**Computed density, elastic constant C33, elastic constant C13 and mean nearest-neighbour distance of crystals of space group P3m1**

Below are the density, elastic constant C33, elastic constant C13 and mean nearest-neighbour distance of 12 crystals of space group P3m1. None of these numbers are measured. They come from MACE-MPA-0 calculations done in MACE.

| crystal | density (g/cm³) | C33 (GPa) | C13 (GPa) | mean nearest-neighbour distance (Å) |
|---|---|---|---|---|
| HfTiN2 | 9.895 | 427.45 | 176.43 | 2.1856 |
| NbGeC2 | 6.015 | 314.84 | 124.32 | 2.0177 |
| MnFeNi9Pt | 9.918 | 367.71 | 118.70 | 2.5012 |
| Sc2AlInN4 | 4.312 | 177.61 | 107.85 | 2.0332 |
| VSi3C4 | 3.531 | 383.12 | 103.87 | 1.8982 |
| ScAl2InN4 | 4.365 | 272.42 | 101.89 | 1.9818 |
| FeCoPd | 9.356 | 305.09 | 94.41 | 2.5124 |
| Zn2CdCuO4 | 5.796 | 184.27 | 87.97 | 2.0194 |
| Mg3Zn2HgO6 | 5.289 | 173.06 | 78.09 | 2.0161 |
| Be2Cd2TeS3 | 4.491 | 138.94 | 48.34 | 2.2999 |
| InBPN | 4.983 | 190.24 | 47.35 | 1.8257 |
| Cd2TeSe | 5.345 | 62.48 | 23.16 | 2.7504 |

HfTiN2 has the highest elastic constant C33, at 427.45 GPa, while Cd2TeSe has the lowest, at 62.48 GPa. If you compare elastic constants C33 and elastic constants C13, the crystals with the higher elastic constants C33 mostly also have the higher elastic constants C13. FeCoPd goes against this. Its elastic constant C33 is higher than that of Sc2AlInN4 (305.09 GPa against 177.61 GPa), yet its elastic constant C13 is lower (94.41 GPa against 107.85 GPa).